This table collects calculated band gap, transverse speed of sound and lattice parameter c for 6 crystals of space group Pmn2_1, obtained with LDA in VASP 6.6.1.

```
crystal  band gap (eV)  transverse speed of sound (km/s)   c (Å)
InAlN2           1.189                              3.84  5.2547
GaInN2           0.567                              3.40  5.3660
SiGe2            0.374                              3.56  5.5306
PtIrSi2          0.000                              2.91  6.0027
IrSbS            0.452                              2.87  6.0080
InPt2As          0.000                              1.75  6.0599
```

In this table, the transverse speed of sound tends to fall as the lattice parameter c rises. SiGe2 has a larger lattice parameter c than GaInN2 (5.5306 Å against 5.3660 Å), yet its transverse speed of sound is higher: 3.56 km/s against 3.40 km/s.